The data set covers 11 zinc vacancies. For each of them the table gives the defect formation energy and maximum shift of a host atom, calculated with MACE-MPA-0 in MACE 0.3.16.

\begin{tabular}{lrrrr}
\hline
crystal & crystal structure & defect & defect formation energy (eV) & max. shift of a host atom (Å) \\
\hline
Zn3Ga2Se6 & R3 & Zn vacancy, cell of 43 atoms & 2.45 & 0.93 \\
MgZn5O6 & P3m1 & Zn vacancy (site 2 of 5), cell of 35 atoms & 4.44 & 0.56 \\
NaScZn4N4 & P2/m & Zn vacancy (4-fold site), cell of 29 atoms & 1.04 & 0.27 \\
MgZnO2 & R3m & Zn vacancy, cell of 27 atoms & 4.59 & 0.25 \\
Zn5HgSe6 & Pm & Zn vacancy (site 1 of 5), cell of 23 atoms & 2.45 & 0.16 \\
Zn2InCuSe4 & I-42m & Zn vacancy, cell of 31 atoms & 1.79 & 0.15 \\
Zn2SeS & R3m & Zn vacancy (next to 3 S and 1 Se), cell of 27 atoms & 2.90 & 0.14 \\
MgZn2CdS4 & P3m1 & Zn vacancy (site 1 of 2), cell of 31 atoms & 3.50 & 0.10 \\
Zn5SeS4 & R3m & Zn vacancy (site 5 of 5), cell of 29 atoms & 3.63 & 0.09 \\
ZnS & P6\_3mc & Zn vacancy (site 3 of 4), cell of 47 atoms & 3.89 & 0.08 \\
ZnAu & CsCl type & Zn vacancy, cell of 31 atoms & 0.11 & 0.05 \\
\hline
\end{tabular}

The maximum shift of a host atom is largest for the Zn vacancy in Zn3Ga2Se6, at 0.93 Å, and smallest for the Zn vacancy in ZnAu, at 0.05 Å. In this table I see no clear relation between the defect formation energy and the maximum shift of a host atom. The mean maximum shift of a host atom comes to 0.10 Å over the 4 crystals that contain sulfur, and to 0.34 Å over all others.